### Band gaps of crystals that contain gallium

For this part of the report, 9 crystals that contain gallium were calculated with PBEsol in Quantum ESPRESSO 7.5, and their band gaps are given in the table. The crystal structures used here had been relaxed beforehand with PBE. The mean atomic mass followed from the formula and was therefore not one of the calculated results.

| crystal | mean atomic mass (u) | band gap (eV) |
|---|---|---|
| ScGa2N3 (P3m1) | 37.74 | 1.850 |
| Al3Ga2Sb5 (I-4m2) | 82.92 | 0.420 |
| AlGaSbP (R3m) | 62.36 | 0.246 |
| Ga2InN3 (P-3m1) | 49.38 | 0.210 |
| ScGaN2 (R-3m) | 35.67 | 0.782 |
| GaInSbP (P3m1) | 84.32 | 0.000 |
| YScAlGaN4 (P2/m) | 35.82 | 0.699 |
| GaInSbP (Pmm2) | 84.32 | 0.000 |
| ScTi4TaGa8 (C2/m) | 69.65 | 0.000 |

Crystals with a larger band gap tended to have a lower mean atomic mass. An exception to this was Al3Ga2Sb5: its band gap (0.420 eV) was larger than that of Ga2InN3 (0.210 eV), but its mean atomic mass (82.92 u) was higher than that of Ga2InN3 (49.38 u). The mean band gap was 0.885 eV for the 4 crystals that contain nitrogen and 0.133 eV for the remaining ones. Calculations like these said nothing about whether the crystals can all be made. Some of them have never been more than paper structures.